Scandium vacancies in crystals that contain nitrogen: outward shift of the neighbours and maximum shift of a host atom

The table lists outward shift of the neighbours and maximum shift of a host atom for 6 scandium vacancies in crystals that contain nitrogen, calculated with PBEsol in VASP.

```
crystal    crystal structure                                      defect  mean outward shift of neighbours (Å)  max. shift of a host atom (Å)
Sc5GaN6                 C2/m  Sc vacancy (site 3 of 3), cell of 35 atoms                                  0.14                            0.2
Sc4InN5                 C2/m  Sc vacancy (site 2 of 2), cell of 29 atoms                                  0.15                            0.2
Sc5In2N7                C2/m  Sc vacancy (site 1 of 3), cell of 27 atoms                                  0.14                            0.1
YSc2Al2N5                R3m  Sc vacancy (site 2 of 2), cell of 39 atoms                                  0.11                            0.1
ScAlN2                  C2/m                Sc vacancy, cell of 31 atoms                                  0.09                            0.1
Sc5Al3N8                Cmm2  Sc vacancy (site 3 of 4), cell of 31 atoms                                  0.08                            0.1
```

In this table, a larger outward shift of the neighbours usually comes with a larger maximum shift of a host atom. The outward shift of the neighbours ranges from 0.08 Å for the Sc vacancy in Sc5Al3N8 to 0.15 Å for the Sc vacancy in Sc4InN5. Mean outward shift of the neighbours: 0.09 Å for the 3 crystals that contain aluminium, 0.14 Å for the remaining ones.